**Survey of lattice parameter a, Young's modulus and transverse speed of sound in crystals with the rock-salt structure**

Calculations with SevenNet-l3i5 in SevenNet gave the lattice parameter a, Young's modulus and transverse speed of sound of the 9 crystals with the rock-salt structure shown below.

| crystal | a (Å) | Young's modulus (GPa) | transverse speed of sound (km/s) |
|---|---|---|---|
| SiC | 4.051 | 467 | 6.8 |
| LuN | 4.755 | 308 | 3.3 |
| InN | 4.711 | 214 | 3.2 |
| LaN | 5.307 | 123 | 2.6 |
| CuO | 4.237 | 101 | 2.3 |
| YS | 5.541 | 81 | 2.5 |
| InP | 5.541 | 71 | 2.1 |
| InAs | 5.758 | 57 | 1.8 |
| InC | 4.842 | 46 | 1.5 |

- Where the Young's modulus is higher, the transverse speed of sound is mostly higher too.
- The trend does not hold for CuO against YS. Although CuO has a higher Young's modulus, 101 GPa compared with 81 GPa, its transverse speed of sound of 2.3 km/s is lower than the 2.5 km/s of YS.
- The 4 crystals that contain indium have a mean transverse speed of sound of 2.1 km/s, against 3.5 km/s for the others.